Transverse speed of sound, shear modulus and longitudinal speed of sound for a set of crystals of space group P-4m2 that contain carbon

This entry collects calculated values of the transverse speed of sound, shear modulus and longitudinal speed of sound for 11 crystals of space group P-4m2 that contain carbon. All calculations were carried out in MACE at the MACE-MPA-0 level.

| crystal | transverse speed of sound (km/s) | shear modulus (GPa) | longitudinal speed of sound (km/s) |
|---|---|---|---|
| ZrSnC2 | 2.0 | 23.72 | 4.7 |
| NbSnC2 | 2.3 | 32.49 | 4.6 |
| Ge3C | 2.6 | 37.44 | 5.6 |
| NbSiC2 | 2.8 | 38.51 | 6.3 |
| Mg2Co3Pd3C2 | 2.6 | 52.48 | 5.3 |
| WGeC2 | 2.6 | 65.15 | 5.6 |
| NbSi3C4 | 4.2 | 72.27 | 8.2 |
| SiSnC2 | 4.0 | 84.54 | 7.0 |
| Al2CO | 5.5 | 92.75 | 9.9 |
| GeC3 | 5.5 | 157.21 | 9.0 |
| SiC3 | 7.0 | 158.76 | 11.4 |

Of all entries, the transverse speed of sound is highest for SiC3 and lowest for ZrSnC2, the values being 7.0 km/s and 2.0 km/s respectively. For most pairs of crystals in the table, the one with the higher longitudinal speed of sound also has the higher transverse speed of sound. One departure from this pattern concerns ZrSnC2 and NbSnC2. The longitudinal speed of sound of ZrSnC2 is higher (4.7 km/s against 4.6 km/s), while its transverse speed of sound is lower (2.0 km/s against 2.3 km/s).